### The density and volume per atom of crystals of space group Amm2

For this part of the work we calculated the density and volume per atom of 6 crystals of space group Amm2, using PET-OMat-S as implemented in UPET, and the results are collected in the table below. Unlike the other columns, the mean atomic mass was not calculated but taken from the formula of each crystal.

| crystal | density (g/cm³) | volume per atom (Å³) | mean atomic mass (u) |
|---|---|---|---|
| V2CrRh5 | 10.203 | 13.598 | 83.6 |
| ZrTiCr2Fe2 | 7.179 | 13.677 | 59.1 |
| TiTaSi4 | 6.427 | 14.691 | 56.9 |
| Ag5PS4Cl2 | 4.813 | 22.121 | 64.1 |
| TaNbV2O10 | 3.928 | 16.177 | 38.3 |
| Al3GaP4 | 2.729 | 20.884 | 34.3 |

Looking across the table, the mean atomic mass and the density mostly move together, so that a higher mean atomic mass usually comes with a higher density. The comparison between Ag5PS4Cl2 and ZrTiCr2Fe2 runs the other way. Although the mean atomic mass of Ag5PS4Cl2 is higher, at 64.1 u against 59.1 u, its density is lower, at 4.813 g/cm³ against 7.179 g/cm³. That Ag5PS4Cl2 is less dense than ZrTiCr2Fe2 even though its atoms are heavier follows from the volume per atom, 22.121 Å³ for Ag5PS4Cl2 against 13.677 Å³ for ZrTiCr2Fe2. With density given by mass over volume per atom, the larger volume of Ag5PS4Cl2 settles the comparison. Of all the entries, V2CrRh5 shows the highest density, namely 10.203 g/cm³, and Al3GaP4 the lowest, namely 2.729 g/cm³.